# Calculated formation energy and maximum atomic spin moment of crystals that contain palladium

For 9 crystals that contain palladium, the formation energy and maximum atomic spin moment below were calculated with PBE using Quantum ESPRESSO 7.5. Mean atomic mass is derived from composition and is not a calculated result.

```
crystal,structure,formation energy (eV/atom),max. spin moment of an atom (μB),mean atomic mass (u)
PdRuOs4,Cmme,0.59,0.699,161
Co4Pd,Immm,0.05,1.866,68
Fe2Pd,I4/mmm,0.00,2.864,73
Fe2CoNi8Pd,P4/mmm,-0.04,2.906,62
FePd2,P-3m1,-0.08,3.104,90
Fe2Ag3Pd3,P4mm,0.10,3.295,94
MnCoPd3Pt3,Pmm2,-0.15,3.886,127
MnCoCu3Pd3,P-4m2,-0.04,3.917,78
MnFePd9Pt,P3m1,-0.13,4.010,105
```

As a rule, the formation energy is lower where the maximum atomic spin moment is larger. Fe2Ag3Pd3 and Fe2Pd run against the tendency. Fe2Ag3Pd3 has the larger maximum atomic spin moment, 3.295 μB against 2.864 μB, yet the higher formation energy, 0.10 eV/atom against 0.00 eV/atom. The 3 crystals that contain manganese have a mean formation energy of -0.11 eV/atom, the others one of 0.10 eV/atom.